**Calculated mean nearest-neighbour distances for crystals that contain silicon**

I ran PBEsol calculations in GPAW for 10 crystals that contain silicon, and the table gives their mean nearest-neighbour distances. Unlike the other columns, the mean atomic mass follows from the formula alone and needs no calculation.

| crystal | mean atomic mass (u) | mean nearest-neighbour distance (Å) |
|---|---|---|
| SiGeO4 (Immm) | 27 | 1.80 |
| LiFe6Si4 (R-3m) | 41 | 2.38 |
| Ni3PtSi4 (R3) | 60 | 2.37 |
| RuSi (rock salt) | 65 | 2.42 |
| CuAgHgSiS4 (I-4) | 66 | 2.26 |
| Cs2SiAs2 (Ibam) | 89 | 2.86 |
| PtMo6Si (Pm-3) | 100 | 2.49 |
| Ta2WSi3 (Cmcm) | 105 | 2.50 |
| SiPbSb2 (R3m) | 120 | 2.74 |
| LaIr3SiGe (P6/mmm) | 136 | 2.58 |

The mean nearest-neighbour distance is largest for Cs2SiAs2 (2.86 Å) and smallest for SiGeO4 (1.80 Å). Where the mean atomic mass is higher, the mean nearest-neighbour distance is mostly larger too. Against this trend, CuAgHgSiS4 has a mean nearest-neighbour distance of 2.26 Å, which is smaller than the 2.38 Å of LiFe6Si4, although its mean atomic mass of 66 u is higher than the 41 u of LiFe6Si4.